**Crystals of space group P4/mmm that contain bromine, with calculated formation energy and mean nearest-neighbour distance**

For 7 crystals of space group P4/mmm that contain bromine, the formation energy and mean nearest-neighbour distance were calculated with SevenNet-0 in SevenNet and collected in the table below. Mean atomic masses were taken from the composition given by each formula and were not part of the calculated results.

```
crystal	formation energy (eV/atom)	mean nearest-neighbour distance (Å)	mean atomic mass (u)
Li6BrClO2	-1.78	2.1309	18.9
Cs2IBr	-1.75	3.9090	118.2
Rb2IBr	-1.70	3.7275	94.4
K2IBr	-1.68	3.5962	71.2
Cs2CdPbBr6	-1.38	3.0743	106.5
Sc2PBr	-0.98	2.9130	50.2
Ag6BrClO2	-0.23	2.4207	79.5
```

A higher mean atomic mass mostly went together with a larger mean nearest-neighbour distance. An exception was Cs2CdPbBr6: its mean atomic mass of 106.5 u was higher than the 94.4 u of Rb2IBr, yet its mean nearest-neighbour distance, 3.0743 Å, was smaller than that of Rb2IBr, 3.7275 Å.

Down the group, the mean nearest-neighbour distance rose at every step: K2IBr 3.5962 Å, Rb2IBr 3.7275 Å, Cs2IBr 3.9090 Å. The largest mean nearest-neighbour distance was calculated for Cs2IBr, at 3.9090 Å, and the smallest mean nearest-neighbour distance for Li6BrClO2, at 2.1309 Å.